Elastic constant C11, density, elastic constant C44 and Young's modulus of 13 crystals that contain tungsten, from PET-OMAD-S calculations in UPET.

```
crystal            C11 (GPa)  density (g/cm³)  C44 (GPa)  Young's modulus (GPa)
Ti2NbW3N6 (P3m1)       532.6            11.50      226.1                  490.6
WP (WC type)           331.1            12.53      188.4                  319.2
BaWMoPbO8 (I-4)         95.7             6.66       23.3                   57.8
WB (I4_1/amd)          503.2            15.71      200.5                  453.4
K2W3O9 (P-3m1)         376.1             7.32      171.9                  318.7
WMo3N4 (P-3m1)         539.1            11.10      210.2                  463.2
TiWSi2 (P-6m2)         201.4             8.18      169.5                  191.3
HfRuWC (P-6m2)         408.7            14.55       67.5                  267.3
AlW2N3 (P3m1)          316.9            10.78       53.0                  187.4
CsW2N6 (Fd-3m)         118.3             6.37       38.2                   84.5
WS3 (P4/nmm)            87.3             4.08        1.0                   31.5
W4MoN5 (P-6m2)         536.2            14.87       80.8                  314.9
TiWMo2Si8 (I-4m2)      383.2             6.69      159.8                  331.8
```

Density is highest for WB (15.71 g/cm³) and lowest for WS3 (4.08 g/cm³). Mostly, a crystal with a higher elastic constant C11 also has a higher density. WMo3N4 and WB go against this. WMo3N4 has the higher elastic constant C11 (539.1 GPa against 503.2 GPa) but a lower density (11.10 g/cm³ against 15.71 g/cm³). TiWMo2Si8 and AlW2N3 are a further exception: TiWMo2Si8 has the higher elastic constant C11 (383.2 GPa against 316.9 GPa), yet its density is lower (6.69 g/cm³ against 10.78 g/cm³).

These calculations do not show whether all of these crystals can be made. Some exist only on paper.